### Crystals of space group Pmc2_1: density, formation energy and mean nearest-neighbour distance

Here are calculated values for 12 crystals of space group Pmc2_1, covering density, formation energy and mean nearest-neighbour distance, obtained with MACE-MPA-0 using MACE 0.3.16. The mean atomic mass given in the table is derived from the formula alone.

```
crystal	mean atomic mass (u)	density (g/cm³)	formation energy (eV/atom)	mean nearest-neighbour distance (Å)
MnFeW2Si4	73.85	9.3	-0.0950	2.3893
TaWSi2	105.24	11.9	-0.1824	2.4875
CoNiGe2	65.72	8.1	-0.2832	2.3542
VCrAs2	63.20	6.9	-0.3267	2.4291
NiPdGe2	77.59	8.6	-0.3695	2.4284
FeCoB2	34.10	7.3	-0.3722	1.9598
ZrNiSi2	51.52	5.7	-0.4396	2.4514
NiPdSi2	55.32	6.9	-0.5215	2.3403
GaAlP2	39.66	3.1	-0.5234	2.3829
LuYB8	35.04	5.8	-0.5842	1.8851
TaInSeS	101.70	7.3	-0.7731	2.6383
HfSiO4	45.10	4.3	-3.2273	1.7603
```

The formation energy is highest for MnFeW2Si4, at -0.0950 eV/atom, and lowest for HfSiO4, at -3.2273 eV/atom. Crystals with a higher formation energy tend to have a higher density as well, though the trend is not strict. This does not hold for ZrNiSi2 and TaInSeS: the formation energy of ZrNiSi2 is higher (-0.4396 eV/atom compared with -0.7731 eV/atom), but its density is lower, 5.7 g/cm³ against 7.3 g/cm³. The same happens with VCrAs2 and FeCoB2, where VCrAs2 has a higher formation energy of -0.3267 eV/atom against -0.3722 eV/atom for FeCoB2 and still ends up with a lower density, 6.9 g/cm³ as opposed to 7.3 g/cm³. For NiPdSi2 and GaAlP2 the formation energy is practically the same (-0.5215 eV/atom and -0.5234 eV/atom), whereas the density comes out at 6.9 g/cm³ and 3.1 g/cm³ respectively.